Computed work function and mean nearest-neighbour distance for films with (101) faces

So we have 18 films with (101) faces. For each, the table shows the work function and mean nearest-neighbour distance, calculated with r2SCAN. The code was the unnamed code.

| crystal | crystal structure | film | work function (eV) | mean nearest-neighbour distance (Å) |
|---|---|---|---|---|
| Ti2N(101) | I4_1/amd | 11.2 Å | 2.804 | 2.01 |
| Th3Ge2(101) | P4/mbm | 7.3 Å | 3.230 | 2.90 |
| Th4AgAu(101) | – | 9 Å, Au at the surface | 3.250 | 3.06 |
| Zr2Ni(101) | I4/mcm | 8.0 Å | 3.491 | 2.60 |
| Zr2Fe(101) | I4/mcm | 4.2 Å | 3.638 | 2.43 |
| V8Pt(101) | I4/mmm | 11.4 Å | 3.758 | 2.47 |
| Ta2Nb6Ru(101) | – | 9 Å, Ta at the surface | 3.792 | 2.66 |
| V5S4(101) | I4/m | 11.8 Å | 3.797 | 2.32 |
| Ta3V13Pt2(101) | – | 11 Å, Ta at the surface | 3.826 | 2.53 |
| WMo8(101) | I4/mmm | 8.9 Å | 3.833 | 2.61 |
| ScCo2Sn3(101) | – | 8 Å, Sc at the surface | 3.863 | 2.56 |
| W4Mo3(101) | I4/mmm | 9.3 Å | 3.922 | 2.62 |
| ThBiSe(101) | P4/nmm | 11.6 Å | 3.936 | 3.04 |
| Ti5Pb2Sb8(101) | – | 11 Å, Pb at the surface | 3.990 | 2.79 |
| Ba2YCu3O6(101) | P4/mmm | 7.4 Å | 4.152 | 2.00 |
| TaMoN(101) | P4/nmm | 5.7 Å | 4.550 | 2.10 |
| TlNi2S2(101) | I4/mmm | 7.1 Å | 4.792 | 2.30 |
| TiAu4(101) | I4/m | 10.1 Å | 5.058 | 2.74 |

For the work function, the two ends are TiAu4(101) at 5.058 eV and Ti2N(101) at 2.804 eV. Compare the mean nearest-neighbour distance with the work function. There's no clear pattern in this table. Now group them. Crystals that contain thorium: 3 of them, mean work function 3.472 eV. All the others: mean work function 3.951 eV.